This table covers 13 crystals that contain germanium. For each, the density, density of states near the Fermi level and mean nearest-neighbour distance were computed with WC. SIESTA was used.

| crystal | density (g/cm³) | DOS within 0.2 eV of the Fermi level (states/eV per atom) | mean nearest-neighbour distance (Å) |
|---|---|---|---|
| Ge3Sn (Fm-3m) | 6.684 | 0.59 | 3.01 |
| Ge5Sn (P3m1) | 5.242 | 0.05 | 2.51 |
| AuPd2Ge (Heusler) | 12.803 | 0.58 | 2.73 |
| Ni2Pd2Si3Ge (Pm) | 7.351 | 0.30 | 2.36 |
| SiGeC (P3m1) | 4.466 | 0.17 | 2.01 |
| GeP3 (R-3m) | 3.933 | 0.22 | 2.31 |
| LiPd2Ge (Heusler) | 8.891 | 0.44 | 2.61 |
| NiRuGe4 (R-3m) | 7.650 | 0.51 | 2.48 |
| Li2CoGeO4 (P2/m) | 4.862 | 0.38 | 1.99 |
| ZnGeH6 (R-3) | 2.858 | 0.13 | 1.72 |
| CoPd5Ge3 (Amm2) | 10.316 | 0.50 | 2.45 |
| LaRhGe3 (I4mm) | 7.737 | 0.33 | 2.59 |
| GeSn2C (R3m) | 5.938 | 0.18 | 2.34 |

Crystals with a larger mean nearest-neighbour distance mostly have a higher density as well. This is a tendency, not a strict rule. Against this tendency, the density of Ge3Sn (6.684 g/cm³) is lower than that of CoPd5Ge3 (10.316 g/cm³), although Ge3Sn has a larger mean nearest-neighbour distance (3.01 Å against 2.45 Å). Ge5Sn and Ni2Pd2Si3Ge form a further exception. Mean nearest-neighbour distance: 2.51 Å for Ge5Sn, 2.36 Å for Ni2Pd2Si3Ge. So the larger mean nearest-neighbour distance belongs to Ge5Sn. Density: 5.242 g/cm³ for Ge5Sn, 7.351 g/cm³ for Ni2Pd2Si3Ge. Against the tendency, the density of Ge5Sn is lower. At the top of the range in mean nearest-neighbour distance stands Ge3Sn, with 3.01 Å. At the bottom stands ZnGeH6, with 1.72 Å.